Crystals that contain zinc: degrees of spin polarisation near the Fermi level

The table lists the degrees of spin polarisation near the Fermi level of 14 crystals that contain zinc. The values were calculated with PBE in VASP. All structures were first relaxed with PBEsol. The values were then calculated on these structures. The mean atomic mass comes from the formula alone, not from the calculations.

| crystal | degree of spin polarisation (%) | mean atomic mass (u) |
|---|---|---|
| MgZnCuO3 (P3m1) | 40 | 34 |
| Mn3ZnN (Pm-3m) | 18 | 49 |
| La2VZnO6 (P4/mmm) | 76 | 49 |
| Mn2ZnAl (P4/mmm) | 47 | 51 |
| MnZn (CsCl type) | 53 | 60 |
| Mn3Zn4Fe (P4/mmm) | 41 | 60 |
| ZnCo3NiCu3 (P-6m2) | 54 | 61 |
| Mn3Zn4Mo (P4/mmm) | 10 | 65 |
| Mn3Zn2Ag (Cmmm) | 61 | 67 |
| ZnFeCuMo (P4mm) | 36 | 70 |
| Zn2Cr3Au (P-3m1) | 28 | 81 |
| Mn3Zn2Au (Cmmm) | 62 | 82 |
| Mn3Zn2Au (P-3m1) | 53 | 82 |
| Zn2Fe3Au (P-3m1) | 46 | 83 |

The degree of spin polarisation near the Fermi level ranges from 10 % for Mn3Zn4Mo to 76 % for La2VZnO6. These crystals show no clear trend in the degree of spin polarisation near the Fermi level with the mean atomic mass. Zn2Cr3Au and Mn3Zn2Au (Cmmm) have nearly the same mean atomic mass, 81 u and 82 u. Their degree of spin polarisation near the Fermi level differs clearly, at 28 % and 62 %.